For 15 films with (11-20) faces, the mean nearest-neighbour distance, ionisation energy and surface energy were calculated with r2SCAN using VASP 6.6.1. The values are given below.

| crystal | crystal structure | film | mean nearest-neighbour distance (Å) | ionisation energy (eV) | surface energy (J/m²) |
|---|---|---|---|---|---|
| Sn3Te2Se(11-20) | P-3m1 | 4.4 Å | 2.85 | 4.9 | 0.2 |
| ZnHgSeS(11-20) | R3m | 8.1 Å | 2.39 | 5.9 | 0.2 |
| CdPb4Te4S(11-20) | R3m | 8.8 Å | 2.90 | 5.0 | 0.2 |
| KInS2(11-20) | R-3m | 7.8 Å | 2.68 | 5.5 | 0.3 |
| LuF3(11-20) | P-3m1 | 3.9 Å | 2.14 | 9.2 | 0.3 |
| ZnPbS2(11-20) | R3m | 5.8 Å | 2.40 | 5.5 | 0.4 |
| Cd4HgS5(11-20) | R3m | 8.3 Å | 2.49 | 6.1 | 0.4 |
| MnZnS2(11-20) | P3m1 | 5.8 Å | 2.30 | 5.4 | 0.5 |
| Ga3In2SbAs4(11-20) | R3m | 6.3 Å | 2.50 | 5.1 | 0.6 |
| In2AsP(11-20) | R3m | 8.4 Å | 2.56 | 5.3 | 0.6 |
| MgCdS2(11-20) | R-3m | 3.8 Å | 2.41 | 5.8 | 0.6 |
| GaAlAs2(11-20) | R3m | 6.1 Å | 2.44 | 5.5 | 0.8 |
| CaZn2P2(11-20) | P-3m1 | 8.0 Å | 2.47 | 4.4 | 0.9 |
| SrBi2O6(11-20) | P-31m | 11.2 Å | 2.12 | 7.3 | 1.1 |
| YAlO3(11-20) | R-3c | 10.5 Å | 1.93 | 6.8 | 1.5 |

Of all entries, LuF3(11-20) has the highest ionisation energy, at 9.2 eV, while CaZn2P2(11-20) has the lowest ionisation energy, at 4.4 eV. Where a crystal has a higher ionisation energy than another, its mean nearest-neighbour distance is in most cases smaller. Exceptions exist, such as Cd4HgS5(11-20) compared with MnZnS2(11-20). The ionisation energy of Cd4HgS5(11-20) (6.1 eV) is higher than that of MnZnS2(11-20) (5.4 eV), but its mean nearest-neighbour distance (2.49 Å) is larger than 2.30 Å.